This table lists Fermi velocity and mean nearest-neighbour distance for 12 crystals that contain zinc, all calculated with r2SCAN in VASP.

```
crystal,mean Fermi velocity (×10⁵ m/s),mean nearest-neighbour distance (Å)
Zn3Cd (I4/mmm),14.05,2.84
Zn3Au (Cu3Au type),13.99,2.76
ZnAl2 (CdI2 type),13.29,2.79
Mg3Zn (Cu3Au type),11.15,3.03
Zn3Ni (Cu3Au type),9.56,2.61
Li3Zn (Fm-3m),8.09,2.77
ZnNiAg2 (P4/mmm),6.68,2.74
Zn3W (Cu3Au type),6.32,2.70
ZnTe (rock salt),6.21,2.87
ZnRe (CsCl type),5.82,2.61
VZn3 (Cu3Au type),3.84,2.68
HfZnSb (half-Heusler),3.14,2.86
```

Of all the crystals listed, Zn3Cd comes out with the highest Fermi velocity, 14.05 ×10⁵ m/s, while HfZnSb has the lowest, 3.14 ×10⁵ m/s. There's no obvious trend connecting mean nearest-neighbour distance with Fermi velocity in these data. The mean nearest-neighbour distance of Zn3Au is 2.76 Å, that of Li3Zn is 2.77 Å, so hardly any difference. Their Fermi velocity, though, is 13.99 ×10⁵ m/s versus 8.09 ×10⁵ m/s.